**Crystals that contain scandium: volume per atom and band gap**

We calculated the volume per atom and band gap of 18 crystals that contain scandium with vdW-DF-C09, using SIESTA, and collected the results in the table.

```
crystal             volume per atom (Å³)  band gap (eV)
ScBN2 (R3m)                          9.9            2.5
Sc2BC2 (I4/mmm)                     11.6            0.0
Y2Sc3N5 (R-3m)                      12.5            0.0
LiScAs2O7 (C2)                      12.5            3.2
ScFeGe (P-62m)                      14.8            0.0
ScGa3 (Cu3Au type)                  16.9            0.0
ScAg4 (I4/m)                        17.3            0.0
ScAu4 (I4/m)                        17.4            0.0
ScAgGe (P-62m)                      18.1            0.0
ScP (rock salt)                     18.2            0.0
ScAg (CsCl type)                    19.2            0.0
ScSe (rock salt)                    20.0            0.0
ScGeSbS4 (R3m)                      21.7            0.0
Sc3In (Cu3Au type)                  22.2            0.0
ScIn3 (Cu3Au type)                  22.3            0.0
ScCl (R-3m)                         22.4            0.0
Mg4Sc (I4/m)                        22.6            0.0
ScNbP2Br2 (Pm)                      22.8            0.6
```

Knowing the band gap of a crystal here tells you little about its volume per atom. The volume per atom ranges from 9.9 Å³ for ScBN2 up to 22.8 Å³ for ScNbP2Br2.